Computed density and mean nearest-neighbour distance of crystals that contain molybdenum

MACE-MPA-0+D3(BJ) calculations with MACE were performed for 7 crystals that contain molybdenum, and the resulting density and mean nearest-neighbour distance are given in the table. The mean atomic mass is not a calculated result but follows directly from the chemical formula.

| crystal | structure | density (g/cm³) | mean nearest-neighbour distance (Å) | mean atomic mass (u) |
|---|---|---|---|---|
| Mo2TeSe2S | Cm | 6.8 | 2.527 | 84.9 |
| WMoS4 | Pmma | 6.3 | 2.405 | 68.0 |
| WMoS4 | Cm | 6.4 | 2.407 | 68.0 |
| W3MoSe8 | P-6m2 | 8.6 | 2.538 | 106.6 |
| WMoSe4 | Cm | 8.1 | 2.530 | 99.3 |
| WMoTe4 | Cm | 8.8 | 2.711 | 131.7 |
| WMoS4 | Pmmn | 6.3 | 2.404 | 68.0 |

The series WMoS4 (Cm) 6.4 g/cm³, WMoSe4 8.1 g/cm³, WMoTe4 8.8 g/cm³ shows the density growing at each step as one element is replaced by the next heavier member of its group. A broad positive correlation between mean nearest-neighbour distance and density is observed, with a larger mean nearest-neighbour distance mostly going together with a higher density. Averaged over the 4 crystals that contain sulfur, the density amounts to 6.5 g/cm³. The average over the rest of the table is 8.5 g/cm³. A close match in mean nearest-neighbour distance between Mo2TeSe2S (2.527 Å) and W3MoSe8 (2.538 Å) is not reflected in the density, which amounts to 6.8 g/cm³ and 8.6 g/cm³, respectively.